This data set contains 8 point defects in crystals that contain aluminium. For each, VASP 6.6.1 with PBE+rVV10L provides the calculated maximum gap near the Fermi level and maximum atomic spin moment. The crystal structures come from an earlier relaxation with PBEsol.

| crystal | crystal structure | defect | max. gap near the Fermi level (eV) | max. spin moment of an atom (μB) |
|---|---|---|---|---|
| GaAl3N4 | P-43m | N vacancy, cell of 31 atoms | 2.467 | 0.160 |
| InAlN2 | Cm | In vacancy, +1% biaxial strain in the (10-10) plane, cell of 31 atoms | 0.471 | 0.436 |
| Y2AlGaO6 | R3 | Hf-doped, cell of 40 atoms | 3.909 | 0.324 |
| AlN | wurtzite | 4.17% Pb, +1% biaxial strain in the (0001) plane | 2.201 | 0.150 |
| Sc2AlGaO6 | R3 | Sc vacancy (site 2 of 2), cell of 39 atoms | 4.307 | 0.337 |
| AlBN2 | Pmc2_1 | 12.5% Hg | 3.258 | 0.199 |
| Al4Te2SeS | – | As-doped, sheet, cell of 32 atoms | 1.200 | 0.200 |
| Al3InO6 | R3 | Al vacancy (site 1 of 3), cell of 39 atoms | 3.392 | 0.336 |

The table's largest maximum gap near the Fermi level belongs to the Sc vacancy in Sc2AlGaO6 (4.307 eV), its smallest to the In vacancy in InAlN2 (0.471 eV). Across these crystals, the maximum gap near the Fermi level and the maximum atomic spin moment do not relate in any obvious pattern. The 3 crystals that contain oxygen have a mean maximum gap near the Fermi level of 3.869 eV. The others average 1.919 eV.